### Crystals of three elements: maximum atomic spin moment, volume per atom and formation energy

This table holds calculated maximum atomic spin moment, volume per atom and formation energy for 9 crystals of three elements. The method was PBE, and the program was VASP. The mean atomic mass is not a calculated result but follows from the formula.

<table>
<tr><th>crystal</th><th>max. spin moment of an atom (μB)</th><th>volume per atom (Å³)</th><th>formation energy (eV/atom)</th><th>mean atomic mass (u)</th></tr>
<tr><td>SrNi2P4 (Fddd)</td><td>0.0</td><td>17.0</td><td>-0.66</td><td>47.0</td></tr>
<tr><td>MnSi12C2 (Imma)</td><td>0.0</td><td>14.6</td><td>0.33</td><td>27.7</td></tr>
<tr><td>CaNi6As4 (P-6m2)</td><td>0.0</td><td>14.0</td><td>-0.42</td><td>62.9</td></tr>
<tr><td>Y2In8Ni (P4/mmm)</td><td>0.0</td><td>23.6</td><td>-0.35</td><td>105.0</td></tr>
<tr><td>LaMn4C4 (P4_2/n)</td><td>0.2</td><td>10.2</td><td>-0.03</td><td>45.2</td></tr>
<tr><td>ZrCrGe2 (Immm)</td><td>0.2</td><td>16.1</td><td>-0.46</td><td>72.1</td></tr>
<tr><td>Nb4FeC3 (P6_3/mmc)</td><td>2.0</td><td>12.6</td><td>-0.31</td><td>57.9</td></tr>
<tr><td>Ba3Mn4Bi8 (P-1)</td><td>3.7</td><td>31.7</td><td>-0.19</td><td>153.6</td></tr>
<tr><td>LiMnF3 (R-3c)</td><td>4.6</td><td>12.2</td><td>-2.58</td><td>23.8</td></tr>
</table>

- Formation energy ranges from -2.58 eV/atom for LiMnF3 to 0.33 eV/atom for MnSi12C2.
- In these data, maximum atomic spin moment does not follow formation energy in any clear way.
- Split by whether they contain carbon, the crystals give mean formation energies of 0.00 eV/atom for the 3 that do and -0.78 eV/atom for the others.